This table summarizes calculated values of effective electron mass, band gap and mean nearest-neighbour distance for 16 crystals of 5 elements. Each value comes from PBEsol, as implemented in VASP.

```
crystal	electron mass (mₑ)	band gap (eV)	mean nearest-neighbour distance (Å)
Y3BiSeSO4 (Amm2)	1.0	2.0	2.40
LaScAlBiO6 (P4/n)	0.8	2.6	2.02
NaSrCO3F (P-6m2)	0.7	3.6	1.81
ScAlGaInS6 (Cm)	0.6	1.4	2.37
Sc2Al3GaIn2N8 (C2/m)	0.4	2.0	2.12
CsKAgSbCl6 (F-43m)	0.3	1.1	2.85
RbKLa2Mg4O8 (I4/mmm)	0.3	1.0	2.20
BaSrZrPbO6 (Pmmm)	0.3	1.6	2.25
Sc2Al2GaInN6 (Cm)	0.3	2.3	1.96
ScAl3GaInN6 (Cm)	0.2	2.2	1.93
BaCaSn4Pb2O12 (P4/mmm)	0.2	1.3	2.20
Mg2Sc2GaInC4 (I-42m)	0.2	0.4	2.22
ScAlGa2In2N6 (Cm)	0.2	1.3	1.97
ZnCu2SiSeS3 (Cm)	0.2	1.0	2.22
Ba2Ca2BiAsS (I4mm)	0.2	0.4	2.95
AlGaInAs2P (Pm)	0.1	0.6	2.43
```

- A larger effective electron mass generally goes along with a larger band gap in this set.
- Not every pair follows this pattern. Although CsKAgSbCl6 has a larger effective electron mass than ScAl3GaInN6, 0.3 mₑ versus 0.2 mₑ, its band gap of 1.1 eV is smaller than that of ScAl3GaInN6, which is 2.2 eV.
- Another exception is found in ScAlGaInS6 and Sc2Al2GaInN6. Here ScAlGaInS6 has the larger effective electron mass, 0.6 mₑ against 0.3 mₑ for Sc2Al2GaInN6, while its band gap of 1.4 eV is smaller than that of Sc2Al2GaInN6, which is 2.3 eV.